### The Young's modulus, product of resistivity and mean free path and volume per atom of crystals of space group P4/mmm that contain palladium, calculated

Calculated values of Young's modulus, product of resistivity and mean free path and volume per atom follow for 10 crystals of space group P4/mmm that contain palladium. Method: PBEsol. Program: unnamed code.

| crystal | Young's modulus (GPa) | resistivity × mean free path (×10⁻¹⁶ Ω m²) | volume per atom (Å³) |
|---|---|---|---|
| ZnPd | 155 | 11.0 | 13.70 |
| InAu2Pd | 85 | 9.5 | 17.03 |
| In2Pd | 64 | 10.4 | 20.77 |
| AuPd | 135 | 9.1 | 15.72 |
| La2CuPd | 40 | 9.7 | 23.34 |
| Pd4SiGe | 131 | 11.1 | 15.62 |
| Y3Zn2Pd | 97 | 15.9 | 21.41 |
| AuPdSn4 | 25 | 10.9 | 23.50 |
| AgPd | 137 | 9.2 | 15.51 |
| Zn2CuPd | 89 | 8.1 | 13.05 |

Broadly, as the volume per atom rises here, the Young's modulus falls. AuPd and Zn2CuPd are an exception. The volume per atom of AuPd, 15.72 Å³, exceeds that of Zn2CuPd, 13.05 Å³, yet the Young's modulus of AuPd is higher: 135 GPa against 89 GPa. Likewise for Y3Zn2Pd and InAu2Pd. The volume per atom of Y3Zn2Pd is larger (21.41 Å³ against 17.03 Å³), but its Young's modulus is higher (97 GPa against 85 GPa). At the top of the range in volume per atom stands AuPdSn4, with 23.50 Å³. At the bottom stands Zn2CuPd, with 13.05 Å³.